### Table: maximum atomic spin moment and maximum gap near the Fermi level of point defects in crystals that contain aluminium

This table collects calculated maximum atomic spin moment and maximum gap near the Fermi level for 11 point defects in crystals that contain aluminium. The calculations used PBEsol+D3(BJ) and were carried out in SIESTA. Geometries come from a prior relaxation with PBEsol.

| crystal | crystal structure | defect | max. spin moment of an atom (μB) | max. gap near the Fermi level (eV) |
|---|---|---|---|---|
| NaAlSi2O6 | C2/c | Al vacancy, cell of 39 atoms | 0.52 | 5.075 |
| AlF3 | Cmcm | Pb-doped, cell of 24 atoms | 0.33 | 4.854 |
| Al2In2AsP3 | Cm | As vacancy, +0.5% biaxial strain in the (001) plane, cell of 31 atoms | 0.25 | 1.028 |
| AlGaIn2O6 | P-6m2 | In vacancy, cell of 29 atoms | 0.36 | 1.832 |
| LiAlO2 | R-3m | P-doped, −0.75% biaxial strain in the (0001) plane, cell of 28 atoms | 0.51 | 4.149 |
| Al2GaInO6 | Cm | Al vacancy (6-fold site), cell of 29 atoms | 0.62 | 2.495 |
| Zn2AlGa3O8 | R-3m | Zn vacancy, cell of 27 atoms | 0.48 | 2.736 |
| Al4Bi2O9 | Pbam | N-doped, cell of 30 atoms | 0.85 | 1.316 |
| Al2O3 | R-3c | Al vacancy, cell of 39 atoms | 0.43 | 5.671 |
| AlInO3 | R32 | N-doped, cell of 40 atoms | 0.67 | 1.450 |
| Al4Ga4AsP7 | P3m1 | Al vacancy (site 2 of 4), cell of 47 atoms | 0.49 | 0.869 |

The Al vacancy in Al2O3 shows the largest maximum gap near the Fermi level in the table (5.671 eV). The smallest maximum gap near the Fermi level belongs to the Al vacancy in Al4Ga4AsP7 (0.869 eV). The data give no clear connection between maximum atomic spin moment and maximum gap near the Fermi level. Of the crystals listed, 4 contain indium. Their mean maximum gap near the Fermi level is 1.701 eV, while the others average 3.524 eV.